Computed minimum direct gaps of crystals of two elements

Below are 11 crystals of two elements. Their minimum direct gaps come from calculations with r2SCAN+rVV10, run in VASP 6.6.1. The atomic positions and cell shapes had already been relaxed with r2SCAN+D3(BJ). The present calculations start from those structures. Keep in mind that the mean atomic mass is fixed by the formula. It is not an outcome of the calculations.

| crystal | minimum direct gap (eV) | mean atomic mass (u) |
|---|---|---|
| In2Se3 (R-3m) | 0.68 | 93 |
| WSe3 (P4/mbm) | 0.81 | 105 |
| TeBr (C2/m) | 1.17 | 104 |
| In2O3 (Cmc2_1) | 1.35 | 56 |
| RuS2 (Pnnm) | 1.69 | 55 |
| MoS2 (P6_3/mmc) | 1.76 | 53 |
| AsS (C2/c) | 2.02 | 53 |
| RuO4 (C2/c) | 2.65 | 33 |
| PbF4 (I4/mmm) | 2.71 | 57 |
| SiF4 (C2/c) | 8.84 | 21 |
| CF4 (C2/c) | 10.41 | 18 |

The minimum direct gap and the mean atomic mass tend to move in opposite directions. A crystal with a larger minimum direct gap usually has a lower mean atomic mass. PbF4 and MoS2 go against this tendency. PbF4 has the larger minimum direct gap of the two (2.71 eV and 1.76 eV), but its mean atomic mass of 57 u is higher than that of MoS2, which is 53 u. CF4 has the largest minimum direct gap in the table, 10.41 eV. At the other end, In2Se3 has the smallest minimum direct gap, 0.68 eV.